# Crystals of four elements: longitudinal speed of sound and volume per atom

The table covers 10 crystals of four elements. Each row gives longitudinal speed of sound and volume per atom as calculated with Stillinger-Weber, using LAMMPS 22 Jul 2025.

| crystal | structure | longitudinal speed of sound (km/s) | volume per atom (Å³) |
|---|---|---|---|
| Zn5HgSe2S4 | Cm | 4.9 | 21.768 |
| Zn3CdSeS3 | P3m1 | 5.3 | 21.801 |
| Zn2Cd2SeS3 | R3m | 5.0 | 22.787 |
| ZnCd2SeS2 | P3m1 | 4.9 | 23.998 |
| Zn3CdTe2Se2 | Fmm2 | 4.3 | 26.824 |
| Hg4TeSeS2 | P1 | 3.2 | 27.812 |
| CdHgTeS | R3m | 3.4 | 29.114 |
| ZnHg2Te2Se | Imm2 | 3.1 | 29.834 |
| Cd6Te4SeS | P3 | 3.7 | 31.220 |
| Cd2Hg3Te4Se | Cm | 3.1 | 32.551 |

Of the crystals in the table, 6 contain tellurium. Their mean longitudinal speed of sound is 3.5 km/s, against 5.0 km/s for the others. As a rule, though not a strict one, a crystal with a larger volume per atom has a lower longitudinal speed of sound. Cd6Te4SeS and Hg4TeSeS2 go against this: Cd6Te4SeS has the larger volume per atom (31.220 Å³ against 27.812 Å³), yet its longitudinal speed of sound is higher, 3.7 km/s against 3.2 km/s.